# Tabulated shear modulus, Poisson's ratio and formation energy for crystals that contain lanthanum

The table below lists the shear modulus, Poisson's ratio and formation energy of 8 crystals that contain lanthanum. All values were calculated with PBEsol using the unnamed code.

| crystal | structure | shear modulus (GPa) | Poisson's ratio | formation energy (eV/atom) |
|---|---|---|---|---|
| LaAl2SbO6 | P4/mmm | 127.38 | 0.2426 | -2.67 |
| LaTaO4 | P2/c | 62.73 | 0.3135 | -3.30 |
| LaYAl6 | P-6m2 | 44.08 | 0.2433 | -0.44 |
| La5As4P | Immm | 42.78 | 0.2531 | -1.54 |
| La3YO6 | Pm | 38.15 | 0.3607 | -3.49 |
| LaSc7 | P-6m2 | 27.62 | 0.2673 | 0.04 |
| ThLa3Zn2 | Fmm2 | 19.99 | 0.3268 | -0.13 |
| LaBiTe2F2 | P3m1 | 11.96 | 0.3825 | -1.79 |

The Poisson's ratio and the shear modulus are broadly related in the opposite sense, a higher Poisson's ratio usually going with a lower shear modulus. An exception is provided by LaTaO4 and La5As4P. The Poisson's ratio is higher for LaTaO4, at 0.3135 compared with 0.2531, yet the shear modulus of LaTaO4 is higher, at 62.73 GPa compared with 42.78 GPa. The mean shear modulus is 76.09 GPa among the 3 crystals that contain oxygen and 29.29 GPa among the remaining ones. The shear modulus ranges from 11.96 GPa for LaBiTe2F2 to 127.38 GPa for LaAl2SbO6. Although LaAl2SbO6 and LaYAl6 hardly differ in the Poisson's ratio, at 0.2426 and 0.2433, a clear difference is seen in the shear modulus, at 127.38 GPa and 44.08 GPa.